Here we look at 17 crystals that contain iron. Their maximum atomic spin moment, volume per atom and density of states near the Fermi level were calculated with LDA, using CP2K, and are collected in the table.

```
crystal                max. spin moment of an atom (μB)  volume per atom (Å³)  DOS within 0.2 eV of the Fermi level (states/eV per atom)
MnFeTeSe (Pmm2)                                   2.294                  19.0                                                        0.5
FeTe2 (P6_3/mmc)                                  2.150                  23.1                                                        0.6
FeO (rock salt)                                   3.675                   9.2                                                        0.6
Fe3Pb2 (R-3m)                                     2.289                  16.1                                                        0.6
MnGaFeAs (P2_1)                                   2.052                  12.3                                                        0.6
Fe3Ge2 (P-6m2)                                    2.195                  12.7                                                        0.7
FeCo (CsCl type)                                  2.815                  10.7                                                        0.7
Fe2TeSe (P4mm)                                    2.139                  18.6                                                        0.8
FeB (Pnma)                                        1.186                   7.5                                                        0.8
FeCuTeSe (Pmm2)                                   2.839                  20.4                                                        0.8
Mn5FeGe2 (Amm2)                                   1.719                  11.1                                                        0.8
FeSe (zinc blende)                                0.594                  17.2                                                        0.8
FeCo (Cmmm)                                       2.628                  10.6                                                        0.9
FeTe2 (CdI2 type)                                 1.427                  22.3                                                        1.1
FeNi (CsCl type)                                  2.823                  10.7                                                        1.6
FeNiSb (half-Heusler)                             3.038                  15.6                                                        1.8
FeTe (rock salt)                                  2.801                  19.2                                                        2.1
```

Comparing the volume per atom and the maximum atomic spin moment column, we find no clear trend between them. The maximum atomic spin moment ranges from 0.594 μB for FeSe up to 3.675 μB for FeO.